The table lists the band gaps of 8 crystals of space group R3 that contain oxygen, calculated with SCAN in VASP. All crystal structures had previously been relaxed using PBEsol. The mean atomic mass is not a result of the calculations but follows from the formula. A calculated result does not prove that a crystal can be made. Some of the crystals in this set exist only on paper.

| crystal | mean atomic mass (u) | band gap (eV) |
|---|---|---|
| Al3GaO6 | 24.67 | 5.568 |
| NaLiNb2O6 | 31.17 | 3.579 |
| Sc2AlInO6 | 32.77 | 4.159 |
| ZnCdSi2O6 | 33.00 | 3.614 |
| ZnCdGe2O6 | 41.90 | 2.495 |
| ScIn3O6 | 48.54 | 2.743 |
| Zn2Cd2GeSn3O12 | 48.82 | 1.846 |
| ZnCdSn2O6 | 51.12 | 1.760 |

As a tendency, the band gap and the mean atomic mass move in opposite directions. The tendency does not hold for Sc2AlInO6 and NaLiNb2O6. Although Sc2AlInO6 has a larger band gap, 4.159 eV against 3.579 eV, its mean atomic mass of 32.77 u is higher than the 31.17 u of NaLiNb2O6.